The 17 point defects in crystals that contain germanium in the table below were calculated with SevenNet-0 in SevenNet 0.13.0, and for each we give the maximum shift of a host atom and outward shift of the neighbours.

| crystal | crystal structure | defect | max. shift of a host atom (Å) | mean outward shift of neighbours (Å) |
|---|---|---|---|---|
| ZnCdGe2O6 | R3 | Ge vacancy (site 1 of 2), cell of 39 atoms | 0.518 | 0.29 |
| Si3Ge2SnN8 | C2 | Si vacancy (site 2 of 2), cell of 27 atoms | 0.332 | 0.09 |
| Mg2Ge | antifluorite | Mg vacancy, cell of 23 atoms | 0.150 | 0.06 |
| Si2Ge3Sn | P3m1 | Ge-on-Si antisite (site 1 of 2), cell of 24 atoms | 0.042 | 0.04 |
| GeP | – | Ge-on-P antisite (site 3 of 3), sheet, cell of 36 atoms | 0.167 | 0.01 |
| GeC7 | P-43m | C vacancy (next to 3 C and 1 Ge), cell of 31 atoms | 0.691 | -0.09 |
| GeSnO4 | P2_1/c | Ge-on-Sn antisite, cell of 24 atoms | 0.127 | -0.11 |
| Si2Ge3SnN8 | Pm | N vacancy (site 7 of 8), cell of 27 atoms | 0.136 | -0.12 |
| Si2GeN4 | P2_1/m | N vacancy (site 2 of 4), cell of 27 atoms | 0.350 | -0.12 |
| GeSn5N8 | F-43m | Ge-on-Sn antisite (4-fold site), cell of 28 atoms | 0.130 | -0.13 |
| Si3Ge3N8 | Pm | N vacancy (site 4 of 8), cell of 27 atoms | 0.231 | -0.17 |
| Si7Ge | P-43m | Si vacancy (next to 1 Ge and 3 Si), cell of 31 atoms | 0.270 | -0.18 |
| Si14GeSn | P-42m | Si vacancy (site 5 of 5), cell of 31 atoms | 0.194 | -0.19 |
| Mg2SiGeO6 | Cm | O vacancy (site 6 of 6), cell of 29 atoms | 0.215 | -0.20 |
| Si5Ge3 | P3m1 | Ge vacancy (site 1 of 3), cell of 31 atoms | 0.277 | -0.24 |
| Ge7Sn | Amm2 | Ge vacancy (site 5 of 5), cell of 31 atoms | 0.298 | -0.28 |
| SiGe5Sn2 | R3m | Ge vacancy (site 1 of 5), cell of 31 atoms | 2.069 | -0.55 |

At the top end of the maximum shift of a host atom values sits the Ge vacancy in SiGe5Sn2 with 2.069 Å. At the bottom end is the Ge-on-Si antisite in Si2Ge3Sn with 0.042 Å. In this table, the maximum shift of a host atom shows no clear dependence on the outward shift of the neighbours.